For 15 films with (010) faces, the electron affinity and minimum direct gap listed here come from calculations with LDA, carried out in CP2K. The crystal structures used here had previously been brought to equilibrium with PBE.

\begin{tabular}{lrrrr}
\hline
crystal & crystal structure & film & electron affinity (eV) & minimum direct gap (eV) \\
\hline
ScHO2(010) & Pnma & 4.9 Å & 2.234 & 3.43 \\
LaYO3(010) & P2\_1/m & 5.7 Å & 1.624 & 2.69 \\
ZrO2(010) & P2\_1/c & 10.5 Å & 1.854 & 2.15 \\
Cd5Te3Se2(010) & Cm & 4.6 Å & 3.802 & 1.96 \\
AlGa2P3(010) & Imm2 & 11.7 Å & 4.563 & 1.69 \\
BiSb3Te4Se2(010) & Cm & 4.2 Å & 3.772 & 1.58 \\
ZnCd3Se2S2(010) & Cm & 6.3 Å & 4.337 & 1.56 \\
Na2Bi2TeS3(010) & Cm & 8.3 Å & 3.526 & 1.55 \\
In2Te2S(010) & Cm & 6.4 Å & 4.290 & 1.17 \\
CdSn2Te2Se(010) & P2\_1/m & 4.4 Å & 4.399 & 1.03 \\
Sc3Al2N5(010) & Immm & 4.4 Å & 3.181 & 0.99 \\
Si3Ge5C2(010) & Cm & 3.7 Å & 4.361 & 0.79 \\
GaInAs2(010) & Cm & 6.3 Å & 4.652 & 0.65 \\
AlGa5As6(010) & Cm & 6.1 Å & 4.878 & 0.60 \\
TiSiO4(010) & Cmmm & 9.5 Å & 7.387 & 0.44 \\
\hline
\end{tabular}

As a rule, crystals with a larger minimum direct gap here have a smaller electron affinity, though the pattern is not without exceptions. AlGa2P3(010) and Sc3Al2N5(010) go against the tendency: AlGa2P3(010) has the larger minimum direct gap of the two (1.69 eV against 0.99 eV), while its electron affinity is larger (4.563 eV against 3.181 eV). Of all the crystals listed, ScHO2(010) has the largest minimum direct gap, namely 3.43 eV, and TiSiO4(010) the smallest, namely 0.44 eV.